I calculated density, effective hole mass and minimum direct gap for 7 crystals that contain oxygen with PBEsol, using VASP 6.6.1. The results are collected in the table below.

```
crystal	structure	density (g/cm³)	hole mass (mₑ)	minimum direct gap (eV)
LuBO3	R-3c	6.9	1.264	5.4
Zn3P2O8	P2_1/c	4.0	2.041	3.7
YAlO3	cubic perovskite	5.5	0.723	3.4
Hf2TiPb3O9	Pm	9.6	0.540	2.7
Na3Ta2NbB2O12	Amm2	4.8	1.857	2.4
GeSn3O8	P2/m	6.7	1.438	0.9
GaInO3	I4/mcm	7.1	1.498	0.5
```

The largest value of density in this set, 9.6 g/cm³, is that of Hf2TiPb3O9. The smallest, 4.0 g/cm³, is that of Zn3P2O8. In most cases a higher density goes along with a smaller effective hole mass. GaInO3 and YAlO3 are an exception. GaInO3 has the higher density (7.1 g/cm³ against 5.5 g/cm³). Yet its effective hole mass is larger, at 1.498 mₑ against 0.723 mₑ.